Using VASP with LDA, we computed the electron affinity, minimum direct gap and surface energy of 8 films with (010) faces that contain oxygen. The table summarizes the results.

```
crystal          crystal structure    film  electron affinity (eV)  minimum direct gap (eV)  surface energy (J/m²)
YTaO4(010)                    P2/c  16.1 Å                    3.77                    4.276                  0.966
Li3Zn2SbO6(010)               C2/m   4.5 Å                    3.54                    2.320                  1.255
NbAlO4(010)                   Cmmm   6.5 Å                    4.47                    2.915                  0.556
ZrTi3O8(010)                  Cmmm   9.8 Å                    5.83                    1.599                  1.081
V2O5(010)                     Pmmn  11.6 Å                    5.88                    1.258                  0.824
LuTaO4(010)                     Pc  10.1 Å                    3.97                    3.723                  1.193
La2YScO6(010)                   Cm   7.5 Å                    1.52                    3.062                  1.056
TiZnMoO6(010)                   Cm   5.5 Å                    5.33                    2.162                  0.825
```

Broadly, a larger electron affinity goes with a smaller minimum direct gap in this set. Despite an electron affinity of 3.77 eV, larger than the 1.52 eV of La2YScO6(010), YTaO4(010) has a minimum direct gap of 4.276 eV, which is larger than the 3.062 eV of La2YScO6(010). Another exception is LuTaO4(010). Compared with Li3Zn2SbO6(010), it has a larger electron affinity, 3.97 eV against 3.54 eV, yet a minimum direct gap that is larger, 3.723 eV against 2.320 eV. The largest minimum direct gap in the table belongs to YTaO4(010) (4.276 eV), the smallest to V2O5(010) (1.258 eV).